### Overview of effective hole mass and minimum direct gap in crystals that contain gallium

The table lists the effective hole mass and minimum direct gap of 13 crystals that contain gallium, calculated with r2SCAN+D4 in the unnamed plane-wave code.

```
crystal             hole mass (mₑ)  minimum direct gap (eV)
AlGa3O6 (R3)                   1.5                     4.47
MgGaInO4 (Imma)                1.4                     2.98
Be2GaCuS4 (I-42m)              0.6                     2.81
Mg2GaIn3O8 (R-3m)              1.4                     2.71
AlGa4InN6 (R3)                 0.5                     2.20
AlGa2AsP2 (P3m1)               0.2                     1.81
Zn2GaNO2 (Cmc2_1)              0.7                     1.60
GaInS2 (P6_3mc)                0.4                     1.51
GaInSe2 (P6_3mc)               0.3                     0.96
AlGa4InAs6 (R3)                0.2                     0.87
Ga2AgAsSe2 (I-4m2)             0.2                     0.40
Al5Ga3Sb4As4 (Cm)              0.2                     0.40
GaBAsN (P-6m2)                 0.1                     0.30
```

In general, a larger minimum direct gap goes with a larger effective hole mass in this table. AlGa2AsP2 is an exception to this: its minimum direct gap is larger than that of GaInSe2 (1.81 eV against 0.96 eV), yet its effective hole mass is smaller (0.2 mₑ against 0.3 mₑ). The tendency also fails for AlGa4InN6 relative to Zn2GaNO2. The minimum direct gap of AlGa4InN6 is larger (2.20 eV compared with 1.60 eV), whereas its effective hole mass is smaller, with 0.5 mₑ compared with 0.7 mₑ. Of the crystals listed, 4 contain oxygen. Their mean effective hole mass is 1.2 mₑ, while the others average 0.3 mₑ. Of the crystals in the table, AlGa3O6 has the largest effective hole mass, at 1.5 mₑ, and GaBAsN has the smallest effective hole mass, at 0.1 mₑ.